For 7 crystals that contain niobium, the effective hole mass, Young's modulus and longitudinal speed of sound are given in the following table. The values were obtained from calculations with r2SCAN in the unnamed plane-wave code.

| crystal | hole mass (mₑ) | Young's modulus (GPa) | longitudinal speed of sound (km/s) |
|---|---|---|---|
| Li2NbSbO6 (R-3) | 2.2 | 264.4 | 7.7 |
| LuNbSiGeO8 (I-4m2) | 3.8 | 253.7 | 7.5 |
| Nb2O5 (Pmmn) | 2.1 | 150.0 | 7.2 |
| Li2TaNbO6 (R-3) | 1.7 | 259.7 | 7.0 |
| LiNbO3 (R-3) | 1.8 | 106.4 | 5.7 |
| TaNbAg2O6 (R3) | 1.8 | 121.3 | 5.3 |
| BaNbSbO6 (P312) | 2.0 | 100.3 | 5.2 |

The lowest Young's modulus in this set, 100.3 GPa, belongs to BaNbSbO6, and the highest Young's modulus, 264.4 GPa, belongs to Li2NbSbO6. In general, the longitudinal speed of sound tends to be higher where the Young's modulus is higher. This is a tendency, not a strict rule. An exception to this tendency is formed by Li2TaNbO6 and LuNbSiGeO8. The Young's modulus of Li2TaNbO6 is higher (259.7 GPa against 253.7 GPa), yet its longitudinal speed of sound (7.0 km/s) is lower than that of LuNbSiGeO8 (7.5 km/s).

It should be kept in mind that such calculations cannot tell whether every crystal listed here can actually be made. Some are known only from calculations.